We computed formation energy, volume per atom and density with PBEsol in VASP 6.6.1 for 10 crystals that contain germanium, and the table gives the results. The formula alone gives the mean atomic mass, so that column does not depend on the calculations. A word of caution: some of these crystals exist only on paper. Calculations of this kind don't show whether all of them can be made.

| crystal | structure | mean atomic mass (u) | formation energy (eV/atom) | volume per atom (Å³) | density (g/cm³) |
|---|---|---|---|---|---|
| TiPd2PtSi3Ge | Pm | 76.6 | -0.5395 | 15.070 | 8.4 |
| Ge7Sn8C | F-43m | 91.9 | 0.2070 | 26.759 | 5.7 |
| GeSnC2 | P-4m2 | 53.8 | 0.6157 | 13.822 | 6.5 |
| Si2Ge | Pm | 42.9 | 0.2943 | 19.757 | 3.6 |
| Ti2GeO3 | P-6m2 | 36.1 | -2.1711 | 10.898 | 5.5 |
| GeSnO4 | P-6m2 | 42.6 | -1.4117 | 24.614 | 2.9 |
| GeSn5C4 | P3m1 | 71.4 | 0.7604 | 18.337 | 6.5 |
| TiGe2O6 | I4/mmm | 32.1 | -1.7085 | 9.108 | 5.9 |
| SiGe2PbO8 | Pmmm | 42.4 | -1.5994 | 10.473 | 6.7 |
| Zn2Cu4GeSnSe8 | C2 | 75.5 | -0.3510 | 22.094 | 5.7 |

- If you compare crystals two at a time, the one with the larger volume per atom mostly also has the higher mean atomic mass.
- The tendency does not hold for GeSnO4 and TiPd2PtSi3Ge. The volume per atom is 24.614 Å³ for GeSnO4 and 15.070 Å³ for TiPd2PtSi3Ge, while the mean atomic mass is 42.6 u and 76.6 u respectively, so the mean atomic mass of GeSnO4 is lower.
- Of all entries, Ge7Sn8C has the largest volume per atom, at 26.759 Å³, and TiGe2O6 the smallest, at 9.108 Å³.
- If we split the table, the 5 crystals that contain tin average 21.125 Å³ in volume per atom, the remaining ones 13.061 Å³.